The table lists distance to the site's neighbours, substitution energy and change in volume per atom for 10 titanium-doped crystals, all calculated at the SevenNet-l3i5+D3(BJ) level with SevenNet 0.13.0.

| crystal | crystal structure | defect | mean distance to neighbours (Å) | substitution energy (eV) | change in volume (%) |
|---|---|---|---|---|---|
| PtSnSeS3 | Pm | Ti-doped, cell of 24 atoms | 2.46 | −2.474 | −2.4 |
| Y2O3 | Ia-3 | Ti-doped, cell of 40 atoms | 2.07 | 2.140 | −2.1 |
| ScInO3 | R3c | Ti-doped, cell of 40 atoms | 2.03 | −3.338 | −1.2 |
| YScAlN3 | Cm | Ti-doped, cell of 24 atoms | 2.20 | 0.660 | −1.1 |
| Mg3Nb6O11 | P-3m1 | Ti-doped, cell of 40 atoms | 2.06 | −1.248 | −0.9 |
| PtSeS | P3m1 | Ti-doped, cell of 24 atoms | 2.55 | −2.271 | −0.2 |
| TaAs | I4_1md | Ti-doped, cell of 36 atoms | 2.59 | −0.823 | −0.1 |
| VCu3S4 | I-42m | Ti-doped, cell of 32 atoms | 2.26 | −1.329 | 0.7 |
| AlGa3Sb4 | R3m | Ti-doped, cell of 32 atoms | 2.62 | 0.616 | 1.1 |
| AlInO3 | R32 | Ti-doped, cell of 40 atoms | 2.02 | 0.270 | 1.2 |

The substitution energy ranges from −3.338 eV for Ti-doped ScInO3 to 2.140 eV for Ti-doped Y2O3. Plotted against each other, change in volume per atom and substitution energy show no clear pattern for these crystals. Averaged over the 3 crystals that contain aluminium, the substitution energy is 0.515 eV, against −1.335 eV for the rest.

Neutral defects only. Atoms are exchanged with the pure elements in computing the energies.